For 15 crystals that contain sulfur I ran revPBE calculations in GPAW to get the band gap, density and mean nearest-neighbour distance. The values are in the table. The mean atomic mass is not a result of the calculations. It follows from the formula.

| crystal | band gap (eV) | density (g/cm³) | mean atomic mass (u) | mean nearest-neighbour distance (Å) |
|---|---|---|---|---|
| Hf3AsPS3 (P-6) | 0.00 | 7.49 | 92 | 2.5881 |
| Mg3SO2 (P-3m1) | 0.60 | 3.04 | 23 | 2.2844 |
| ZnAl2S4 (spinel) | 2.51 | 3.13 | 35 | 2.3944 |
| Pb2SeS (P4/mmm) | 0.45 | 7.46 | 131 | 3.0800 |
| Cd4Se3S (P-43m) | 0.67 | 5.06 | 90 | 2.6432 |
| Hf3P2S3 (P-62m) | 0.00 | 7.24 | 87 | 2.5777 |
| ZnIn4HgS8 (F-43m) | 0.69 | 4.93 | 70 | 2.5590 |
| Cd2SeS (P-4m2) | 0.78 | 4.89 | 84 | 2.6250 |
| CdZnS2 (P-4m2) | 1.41 | 4.27 | 60 | 2.4429 |
| MgAl2S4 (spinel) | 2.63 | 2.50 | 30 | 2.4508 |
| NaNbS2 (P6_3/mmc) | 0.64 | 4.05 | 45 | 2.6045 |
| HfS (WC type) | 0.00 | 9.97 | 105 | 2.6268 |
| CdS (zinc blende) | 1.11 | 4.50 | 72 | 2.5861 |
| HfS (wurtzite) | 0.00 | 8.22 | 105 | 2.4949 |
| In2HgS4 (spinel) | 0.37 | 5.38 | 80 | 2.6334 |

Averaged over the 4 crystals that contain hafnium, the band gap is 0.00 eV. For the rest it is 1.08 eV. As a rough rule, a larger band gap comes with a lower density in these crystals. One exception is Cd2SeS: its band gap is larger than that of Mg3SO2 (0.78 eV against 0.60 eV), yet its density is higher (4.89 g/cm³ against 3.04 g/cm³). Band gaps from revPBE are usually smaller than measured ones.